Overview of surface energy and band gap in films that contain zinc

Calculated with PBEsol in GPAW, the surface energy and band gap of 16 films that contain zinc are collected in the table below.

| crystal | crystal structure | film | surface energy (J/m²) | band gap (eV) |
|---|---|---|---|---|
| ZnRu2Si(110) | P4/mmm | 4.1 Å | 2.341 | 0.00 |
| ZnAlPd(110) | half-Heusler | 6.2 Å | 1.188 | 0.00 |
| Zr2ZnNiGe2(010) | Immm | 3.8 Å | 2.046 | 0.00 |
| VZn3(111) | Cu3Au type | 8.7 Å | 1.974 | 0.00 |
| BaZn2Sn2(100) | P4/nmm | 9.5 Å | 0.685 | 0.00 |
| Zn2Cu5(001) | C2/m | 11.6 Å | 1.769 | 0.00 |
| ZnGa2Ni(10-10) | P-3m1 | 6.7 Å | 1.032 | 0.00 |
| ZnAl4Cu(100) | I422 | 9.1 Å | 1.220 | 0.00 |
| CaHfZnIr(110) | F-43m | 9.4 Å | 0.909 | 0.00 |
| Zn2CdO3(010) | Imm2 | 20.0 Å | 0.971 | 0.45 |
| ZnHgSe2(10-10) | P6_3mc | 10.8 Å | 0.278 | 0.54 |
| ZnCdSe2(010) | Pmc2_1 | 14.4 Å | 0.340 | 1.25 |
| MgZn4S5(100) | I-4 | 8.6 Å | 0.997 | 1.70 |
| Ti3Zn2O8(0001) | R-3m | 14.1 Å | 0.302 | 2.25 |
| Zn2SeS(11-20) | P3m1 | 3.9 Å | 0.350 | 2.95 |
| MgZn3SeS3(010) | Cm | 3.9 Å | 0.396 | 3.11 |

As a rule, a higher surface energy goes with a smaller band gap in this table, though not in every case. MgZn3SeS3(010) and ZnHgSe2(10-10) go against this tendency. The surface energy of MgZn3SeS3(010) is higher (0.396 J/m² against 0.278 J/m²), but its band gap is larger (3.11 eV against 0.54 eV). The 4 crystals that contain selenium have a mean surface energy of 0.341 J/m², the others one of 1.286 J/m². The highest surface energy in the table belongs to ZnRu2Si(110) (2.341 J/m²), the lowest to ZnHgSe2(10-10) (0.278 J/m²).